# Table of density of states near the Fermi level and maximum atomic spin moment for films that contain silver

This data set lists the density of states near the Fermi level and maximum atomic spin moment of 9 films that contain silver. All values were calculated with PBEsol in GPAW.

```
crystal          crystal structure                    film  DOS within 0.2 eV of the Fermi level (states/eV per atom)  max. spin moment of an atom (μB)
Mn2AgPdAs2(001)              P-4m2                  13.0 Å                                                      0.438                               3.9
CrAgTeSe(11-20)                R3m                   8.6 Å                                                      0.443                               2.9
CoAg(11-20)                   R-3m                   4.0 Å                                                      1.070                               1.9
Co2Ag(110)                  I4/mmm                   3.8 Å                                                      1.179                               1.9
TiAg2Au(110)                P4/mmm                   7.1 Å                                                      0.854                               0.8
Ni3Cu2Ag(11-20)                  –  7 Å, Ag at the surface                                                      1.068                               0.5
NiAg(110)                CsCl type                  17.0 Å                                                      1.342                               0.5
Ni2AgAu(110)                     –  8 Å, Au at the surface                                                      1.423                               0.5
Ti2ZnAg(110)                P4/mmm                   6.0 Å                                                      1.328                               0.1
```

There is a broad tendency for a higher density of states near the Fermi level to go with a smaller maximum atomic spin moment. One counter-example is Co2Ag(110), whose density of states near the Fermi level of 1.179 states/eV per atom is higher than the 1.068 states/eV per atom of Ni3Cu2Ag(11-20). Even so, its maximum atomic spin moment is larger, at 1.9 μB compared with 0.5 μB.